## Computed values: Debye temperature and Young's modulus of crystals of space group Pa-3

Here are 9 crystals of space group Pa-3. For each one the table gives the Debye temperature and Young's modulus. These are calculated values, from PBE+D3(BJ) runs in VASP.

| crystal | elastic Debye temperature (K) | Young's modulus (GPa) |
|---|---|---|
| ZrTe2 | 190.56 | 54.79 |
| PtSe2 | 237.54 | 99.51 |
| TaSe2 | 239.13 | 94.12 |
| ZrSe2 | 250.73 | 73.06 |
| NiTe2 | 256.30 | 97.98 |
| HfS2 | 302.94 | 108.61 |
| PtAs2 | 368.13 | 226.48 |
| TiS2 | 421.49 | 102.21 |
| RuSe2 | 444.13 | 246.78 |

On the whole, a crystal with a higher Young's modulus also has a higher Debye temperature. This is a tendency, not a law. Compare PtSe2 and ZrSe2. PtSe2 has the higher Young's modulus, 99.51 GPa against 73.06 GPa. But its Debye temperature, 237.54 K, is lower than the 250.73 K of ZrSe2. The Young's modulus ranges from 54.79 GPa for ZrTe2 to 246.78 GPa for RuSe2.